Table of distance to the site's neighbours, density of states near the Fermi level and change in volume per atom for point defects in crystals that contain palladium

The table below lists the distance to the site's neighbours, density of states near the Fermi level and change in volume per atom of 8 point defects in crystals that contain palladium, all calculated with r2SCAN in VASP.

```
crystal	crystal structure	defect	mean distance to neighbours (Å)	DOS within 0.4 eV of the Fermi level (states/eV per atom)	change in volume (%)
Pd	fcc	12.5% Cu	2.7430	1.233	-2.64
MgPd3	Cu3Au type	11.1% Ce	2.8476	0.770	1.80
SrPd2Ge2	I4/mmm	25% As	2.5828	0.500	-0.23
CuPdP	P-62m	16.7% S	2.5846	0.405	1.36
Co2PdSi6	P-3m1	Mo-doped, cell of 36 atoms	2.5320	0.259	0.52
PdPtGe	P-62m	Al-doped, cell of 27 atoms	2.6090	0.255	-0.26
Al3Pd2	P-3m1	Zn-doped, cell of 30 atoms	2.5802	0.236	0.01
PdAs2	Pa-3	Se-doped, cell of 24 atoms	2.5305	0.231	0.60
```

In the distance to the site's neighbours column the two ends are MgPd3 with 11.1% Ce and Se-doped PdAs2: MgPd3 with 11.1% Ce has the largest distance to the site's neighbours with 2.8476 Å, and Se-doped PdAs2 the smallest distance to the site's neighbours with 2.5305 Å. Crystals with a larger distance to the site's neighbours tend to have a higher density of states near the Fermi level as well, though this is not a strict rule. An example that breaks the trend is Al-doped PdPtGe, which has a larger distance to the site's neighbours than SrPd2Ge2 with 25% As (2.6090 Å and 2.5828 Å) but a density of states near the Fermi level that is lower (0.255 states/eV per atom and 0.500 states/eV per atom).